### Crystals that contain germanium: densities of states near the Fermi level

Listed below are the densities of states near the Fermi level of 9 crystals that contain germanium, as calculated with r2SCAN in VASP. For the crystal structures, a prior relaxation with PBEsol was used. Unlike the other columns, the mean atomic mass was not calculated but taken from the formula.

```
crystal      structure  DOS within 0.2 eV of the Fermi level (states/eV per atom)  mean atomic mass (u)
Ti2GeSnS6       P4/mmm                                                      0.251                  47.9
SiGePb2            R3m                                                      0.092                 128.8
CoNi3Si3Ge          Pm                                                      0.268                  49.0
ZrVSiGe           Pmm2                                                      0.481                  60.7
NiIrGe2         P2_1/m                                                      0.244                  99.0
WSiGe             Cmcm                                                      0.116                  94.9
Ti3Co3Si2Ge        P-6                                                      0.686                  49.9
CoNi2Si3Ge3      I-4m2                                                      0.195                  53.2
Ge3Pb             C2/m                                                      0.100                 106.3
```

On the whole, density of states near the Fermi level and mean atomic mass move in opposite directions: where the density of states near the Fermi level is higher, the mean atomic mass tends to be lower. Not every pair follows this. ZrVSiGe has a higher density of states near the Fermi level than Ti2GeSnS6, 0.481 states/eV per atom against 0.251 states/eV per atom, yet its mean atomic mass is higher: 60.7 u against 47.9 u. The 3 crystals that contain cobalt have a mean density of states near the Fermi level of 0.383 states/eV per atom. For the others, the mean is 0.214 states/eV per atom. At the top end of the density of states near the Fermi level range stands Ti3Co3Si2Ge with 0.686 states/eV per atom. The bottom end is SiGePb2 with 0.092 states/eV per atom.